The values of volume per atom, density of states near the Fermi level and Fermi velocity shown here for 12 crystals that contain nickel were obtained from calculations with r2SCAN+rVV10, run in VASP 6.6.1.

| crystal | structure | volume per atom (Å³) | DOS within 0.2 eV of the Fermi level (states/eV per atom) | mean Fermi velocity (×10⁵ m/s) |
|---|---|---|---|---|
| NiRu | P4/mmm | 11.980 | 1.203 | 4.13 |
| CoNi | CsCl type | 10.842 | 1.135 | 3.63 |
| NiIrRu2 | P-6m2 | 13.048 | 0.983 | 4.20 |
| NiMo | WC type | 13.121 | 0.915 | 4.61 |
| NiO2 | fluorite | 8.377 | 0.758 | 2.67 |
| AlNi | P-3m1 | 12.500 | 0.667 | 3.91 |
| HfGaNi2 | Heusler | 13.489 | 0.663 | 3.73 |
| NiSe | P4_2/mmc | 18.316 | 0.541 | 1.63 |
| HfNi2Sn | Heusler | 14.929 | 0.486 | 4.22 |
| NbCo2Ni | P4/mmm | 11.909 | 0.327 | 3.61 |
| NiSi | Pmmn | 11.248 | 0.254 | 6.18 |
| NiPtSi2 | P4mm | 12.984 | 0.242 | 5.90 |

In volume per atom, the table spans from NiO2, at 8.377 Å³, up to NiSe, at 18.316 Å³. In this table, density of states near the Fermi level and volume per atom show no clear relation to each other.